Below are mean nearest-neighbour distances of 16 crystals that contain zinc. They come from MS2 calculations run in GPAW. No calculation was needed for the mean atomic mass. The formula gives it.

| crystal | structure | mean nearest-neighbour distance (Å) | mean atomic mass (u) |
|---|---|---|---|
| ZnAu | CsCl type | 2.706 | 131.2 |
| ZnCdHgSe3 | P3m1 | 2.549 | 102.5 |
| ZnAg | CsCl type | 2.698 | 86.6 |
| Zn2TeSe | R3m | 2.494 | 84.3 |
| YZn | CsCl type | 3.072 | 77.1 |
| Y2ZnCu | Heusler | 3.031 | 76.7 |
| Zn3Cd2HgS6 | Pm | 2.400 | 67.8 |
| ZnCu | R-3m | 2.512 | 64.5 |
| MgZnSe2 | P4/mmm | 2.687 | 61.9 |
| MgZnSe2 | P3m1 | 2.481 | 61.9 |
| MnZn | CsCl type | 2.552 | 60.2 |
| Zn5HgS6 | Pm | 2.349 | 60.0 |
| ZnS | rock salt | 2.524 | 48.7 |
| ZnS | zinc blende | 2.336 | 48.7 |
| ZnO | zinc blende | 1.976 | 40.7 |
| KZnF3 | cubic perovskite | 2.201 | 32.3 |

On the whole, the mean atomic mass follows the mean nearest-neighbour distance upward. The tendency does not hold for MgZnSe2 (P4/mmm) and Zn2TeSe. MgZnSe2 (P4/mmm) has a larger mean nearest-neighbour distance (2.687 Å vs. 2.494 Å). Its mean atomic mass is nonetheless lower (61.9 u vs. 84.3 u).

For the mean nearest-neighbour distance, ZnO marks the low end of the table and YZn the high end. Consider ZnCdHgSe3 and MnZn. Their mean nearest-neighbour distance is almost equal, at 2.549 Å and 2.552 Å. Their mean atomic mass is not, at 102.5 u and 60.2 u.